Listed here are 7 crystals that contain selenium with their density and band gap, all calculated at the PBE level using CP2K.

```
crystal            density (g/cm³)  band gap (eV)
Zn4TeSeS2 (Pm)                 4.7            0.8
Zr3HfSe8 (Pm)                  6.3            0.7
NaCu4Se3 (P4/mmm)              5.6            0.0
Ge8Se5S3 (C2/m)                5.1            0.0
Ba2SeO (P3m1)                  4.1            1.9
MgPb3Se4 (R-3m)                7.1            0.4
Rb3VSe4 (I-42m)                2.8            1.3
```

In most cases a crystal with a higher density has a smaller band gap. The tendency does not hold for Zr3HfSe8 against Ge8Se5S3: the density is higher for Zr3HfSe8 (6.3 g/cm³ against 5.1 g/cm³), whereas its band gap is larger (0.7 eV against 0.0 eV). MgPb3Se4 has the highest density in the table (7.1 g/cm³), and Rb3VSe4 the lowest density (2.8 g/cm³).